### Calculated change in volume per atom and distance to the site's neighbours for tin-doped crystals

The table gives change in volume per atom and distance to the site's neighbours of 8 tin-doped crystals. These are calculated values, obtained with SevenNet-0 in SevenNet.

| crystal | crystal structure | defect | change in volume (%) | mean distance to neighbours (Å) |
|---|---|---|---|---|
| BP | wurtzite | Sn-doped, cell of 72 atoms | 2.18 | 2.42 |
| CrCuS2 | R3m | Sn-doped, cell of 28 atoms | 3.34 | 2.64 |
| AlGa2As3 | I-4m2 | Sn-doped, −1.2% biaxial strain in the (001) plane, cell of 30 atoms | 1.02 | 2.63 |
| SrAs2O6 | P-31m | Sn-doped, cell of 27 atoms | 2.58 | 2.08 |
| In2AsP | R3m | Sn-doped, cell of 28 atoms | 1.73 | 2.76 |
| AlFe2O4 | spinel | Sn-doped, cell of 28 atoms | 4.16 | 2.00 |
| Al10WMo | P312 | Sn-doped, cell of 36 atoms | 1.21 | 2.87 |
| C | Ia-3 | Sn-doped, cell of 32 atoms | 8.41 | 1.97 |

The distance to the site's neighbours ranges from 1.97 Å for Sn-doped C to 2.87 Å for Sn-doped Al10WMo. In most cases, a larger change in volume per atom goes with a smaller distance to the site's neighbours. The trend fails for Sn-doped CrCuS2 and Sn-doped BP. Of the two, Sn-doped CrCuS2 has the larger change in volume per atom, at 3.34 % against 2.18 %. Yet its distance to the site's neighbours of 2.64 Å is larger than the 2.42 Å of Sn-doped BP.